The table below lists the calculated mean nearest-neighbour distance, maximum zone-centre phonon frequency without LO shift and minimum optical phonon frequency of 9 crystals of three elements, obtained with PET-OMat-S in UPET. Note on the columns: the mean atomic mass is derived from the formula, not from the calculations.

<table>
<tr><th>crystal</th><th>structure</th><th>mean nearest-neighbour distance (Å)</th><th>mean atomic mass (u)</th><th>max. phonon at Γ, no LO shift (cm⁻¹)</th><th>min. optical phonon at Γ (cm⁻¹)</th></tr>
<tr><td>YOF</td><td>R-3m</td><td>2.33</td><td>41.30</td><td>471.46</td><td>131.72</td></tr>
<tr><td>CoAgGe2</td><td>Pmn2_1</td><td>2.45</td><td>78.02</td><td>294.70</td><td>39.25</td></tr>
<tr><td>Mn3CoNi8</td><td>Pmmm</td><td>2.51</td><td>57.77</td><td>285.84</td><td>113.17</td></tr>
<tr><td>MgAuP</td><td>P-62m</td><td>2.61</td><td>84.08</td><td>299.17</td><td>−70.67</td></tr>
<tr><td>MgBe2P2</td><td>P-3m1</td><td>2.30</td><td>20.86</td><td>503.49</td><td>159.60</td></tr>
<tr><td>Ge3SnSe4</td><td>Cmmm</td><td>2.85</td><td>81.56</td><td>164.50</td><td>−110.04</td></tr>
<tr><td>CaMgH4</td><td>P2_1/m</td><td>2.02</td><td>11.40</td><td>1389.78</td><td>95.52</td></tr>
<tr><td>SrAg2S2</td><td>I4_1/amd</td><td>2.51</td><td>73.50</td><td>329.33</td><td>23.92</td></tr>
<tr><td>NbW2Mo2</td><td>Fmm2</td><td>2.74</td><td>130.50</td><td>235.51</td><td>74.53</td></tr>
</table>

The maximum zone-centre phonon frequency without LO shift and the mean nearest-neighbour distance tend to run counter to each other, with a higher maximum zone-centre phonon frequency without LO shift generally accompanied by a smaller mean nearest-neighbour distance. MgAuP does not fit this tendency: its maximum zone-centre phonon frequency without LO shift is higher than that of Mn3CoNi8 (299.17 cm⁻¹ against 285.84 cm⁻¹), yet its mean nearest-neighbour distance is larger (2.61 Å against 2.51 Å).

The phonon frequencies below follow the usual convention, with imaginary frequencies written as negative numbers. A structure with such a value is not stable in the form shown.